# Calculated outward shift of the neighbours and maximum gap near the Fermi level of aluminium vacancies

This table gives the outward shift of the neighbours and maximum gap near the Fermi level of 7 aluminium vacancies as calculated with PBE in GPAW.

```
crystal,crystal structure,defect,mean outward shift of neighbours (Å),max. gap near the Fermi level (eV)
Al4C3,R-3m,"Al vacancy (1-fold site), cell of 27 atoms",0.2,1.7
Al5GaAs6,Pmm2,"Al vacancy (site 2 of 3), cell of 23 atoms",0.2,1.2
NaAlO2,R-3m,"Al vacancy, +1.2% biaxial strain in the (0001) plane, cell of 27 atoms",0.2,4.3
AlInO3,P6_3/mmc,"Al vacancy, cell of 29 atoms",0.2,2.2
Al2SeS,Pmn2_1,"Al vacancy (next to 1 Al and 3 S), cell of 31 atoms",0.1,1.5
Al4SbP3,R3m,"Al vacancy (site 4 of 4), cell of 31 atoms",-0.1,0.4
AlF3,Cmcm,"Al vacancy (site 2 of 2), cell of 23 atoms",0.0,6.6
```

Sorting by maximum gap near the Fermi level does not put the outward shift of the neighbours values into any recognisable order. No crystal here exceeds the Al vacancy in AlF3 in maximum gap near the Fermi level, which reaches 6.6 eV, and none falls below the Al vacancy in Al4SbP3, which comes to 0.4 eV.